## Table of net spin moment per atom and formation energy for crystals that contain aluminium

Calculations with PBE in VASP 6.6.1 give the net spin moment per atom and formation energy of the 11 crystals that contain aluminium shown in the table. Note on the columns: the mean atomic mass is obtained from the formula, not from the calculations.

```
crystal               net moment per atom (μB)  mean atomic mass (u)  formation energy (eV/atom)
VAl2Ga2Pd15 (P4/mmm)                     0.000                  92.0                       -0.49
Al18Co5Ni3 (Cm)                          0.000                  36.8                       -0.48
Ti10Al4NiSb (I422)                       0.000                  47.9                       -0.28
Al4Ni15Sb (P4/mmm)                       0.000                  55.5                       -0.37
AlFe2BiO6 (R3)                           0.000                  44.4                       -1.59
MnZnAl9W (P-6m2)                         0.112                  45.6                        0.00
Lu2CrAl3 (P6_3/mmc)                      0.457                  80.5                       -0.36
LuAlGa2Fe2 (P6/mmm)                      0.507                  75.5                       -0.31
CrAlCoSb (P2_1)                          0.746                  64.9                        0.04
Sm2TiAlO6 (P4/mmm)                       1.098                  47.2                       -3.16
AlFeCo2 (Heusler)                        1.245                  50.2                       -0.36
```

Within this set, the net spin moment per atom does not follow the formation energy in any clear way. Of the crystals in the table, 3 contain nickel. Their mean net spin moment per atom is 0.000 μB, against 0.521 μB for the others. These results say nothing about whether each crystal can be made, and some of the crystals are known only from calculations.